Results for crystals with the rock-salt structure: density and lattice parameter a

This table covers 10 crystals with the rock-salt structure. For each of them it gives the density and lattice parameter a. The values come from r2SCAN calculations run in VASP.

| crystal | density (g/cm³) | a (Å) |
|---|---|---|
| NaH | 1.45 | 4.7882 |
| AlCl | 1.84 | 6.0893 |
| LiCl | 2.14 | 5.0874 |
| ScSi | 2.96 | 5.4747 |
| ScCu | 4.70 | 5.3521 |
| YS | 4.77 | 5.5236 |
| PbS | 7.45 | 5.9739 |
| PbSe | 8.08 | 6.1744 |
| WS | 11.06 | 5.0619 |
| WC | 15.58 | 4.3674 |

WC has the highest density of the table, 15.58 g/cm³. NaH has the lowest, 1.45 g/cm³. In this table, the density does not follow the lattice parameter a in any clear way. LiCl and WS are close in lattice parameter a, with 5.0874 Å and 5.0619 Å. They are far apart in density, with 2.14 g/cm³ and 11.06 g/cm³.